Table of mean nearest-neighbour distance and surface energy for films with (110) faces that contain fluorine

The table below lists the mean nearest-neighbour distance and surface energy of 12 films with (110) faces that contain fluorine, which I calculated with PET-MAD-S 1.6 in UPET.

| crystal | crystal structure | film | mean nearest-neighbour distance (Å) | surface energy (J/m²) |
|---|---|---|---|---|
| CsF(110) | rock salt | 12.8 Å | 2.879 | 0.31 |
| CsKF2(110) | P4/mmm | 8.8 Å | 2.734 | 0.11 |
| La2SeNF(110) | C2/m | 11.4 Å | 2.462 | 0.94 |
| RbNaF2(110) | P4/mmm | 10.6 Å | 2.449 | 0.01 |
| SrF2(110) | fluorite | 10.4 Å | 2.448 | 0.66 |
| CdF2(110) | fluorite | 9.4 Å | 2.290 | 0.73 |
| Cs2InAgF6(110) | Fm-3m | 6.4 Å | 2.275 | 0.39 |
| BaZnF4(110) | Cmc2_1 | 12.1 Å | 2.081 | 0.65 |
| NaTlGeF6(110) | F-43m | 11.7 Å | 1.957 | 0.30 |
| CsKSiF6(110) | F-43m | 12.1 Å | 1.955 | 0.15 |
| LiAgF2(110) | Pmn2_1 | 8.5 Å | 1.918 | 0.35 |
| K2SiF6(110) | Fm-3m | 5.7 Å | 1.917 | 0.25 |

Of all entries, CsF(110) shows the largest mean nearest-neighbour distance (2.879 Å), while K2SiF6(110) shows the smallest mean nearest-neighbour distance (1.917 Å). Knowing the surface energy of a crystal in this set tells me little about its mean nearest-neighbour distance.